### Crystals that contain calcium: Young's modulus, volume per atom and elastic constant C13

The values in the table are not measured but calculated: Young's modulus, volume per atom and elastic constant C13 for 6 crystals that contain calcium, obtained with PBEsol in VASP 6.6.1.

```
crystal   structure  Young's modulus (GPa)  volume per atom (Å³)  C13 (GPa)
CaMoO4       I4_1/a                  95.44                12.789       49.2
BaCaO2        P-6m2                  94.11                16.890       36.0
CaAl2S4         I-4                  47.09                22.004       22.4
CaGe2     CdI2 type                  73.31                22.518       32.8
SrCa2SbN     P4/mmm                 112.65                23.970       19.7
CaCd2SbP       P3m1                  68.54                24.779       30.7
```

The volume per atom ranges from 12.789 Å³ for CaMoO4 up to 24.779 Å³ for CaCd2SbP. If we order the crystals by elastic constant C13, the volume per atom mostly falls along the list. Not every pair follows this. Although CaGe2 has a higher elastic constant C13 than CaAl2S4 (32.8 GPa against 22.4 GPa), its volume per atom is larger (22.518 Å³ against 22.004 Å³).